Band gap, work function and mean nearest-neighbour distance of films with (001) faces that contain oxygen

Calculations with PBE, performed in GPAW, provide the band gap, work function and mean nearest-neighbour distance of the 9 films with (001) faces that contain oxygen tabulated below.

```
crystal        crystal structure                     film  band gap (eV)  work function (eV)  mean nearest-neighbour distance (Å)
Ti2O3(001)                  Pnma                    8.2 Å          0.000               3.654                                 1.96
Si2SnO6(001)                C2/c                    7.7 Å          0.000               7.434                                 1.68
SrMnPbO4(001)                  –  12 Å, Pb at the surface          0.000               4.102                                 2.11
Ge5Te2O8(001)                  –   9 Å, Te at the surface          0.000               5.745                                 1.93
IrO2(001)                 rutile                    4.8 Å          0.000               4.807                                 1.91
Sr2FeO4(001)                   –  12 Å, Sr at the surface          0.000               2.480                                 2.11
VO2(001)                  rutile                    4.3 Å          0.000               4.960                                 1.82
MnFeO2(001)             I4_1/amd                    6.7 Å          0.000               3.307                                 2.15
SrMgFeO4(001)                  –  12 Å, Mg at the surface          0.000               4.662                                 2.02
```

The data suggest an inverse link between work function and mean nearest-neighbour distance, in the sense that a smaller mean nearest-neighbour distance is mostly found together with a larger work function. Against this tendency, SrMnPbO4(001) has a larger work function than Ti2O3(001) (4.102 eV and 3.654 eV) but a larger mean nearest-neighbour distance (2.11 Å and 1.96 Å). The largest mean nearest-neighbour distance in the table belongs to MnFeO2(001) (2.15 Å), whereas the smallest mean nearest-neighbour distance is found for Si2SnO6(001) (1.68 Å).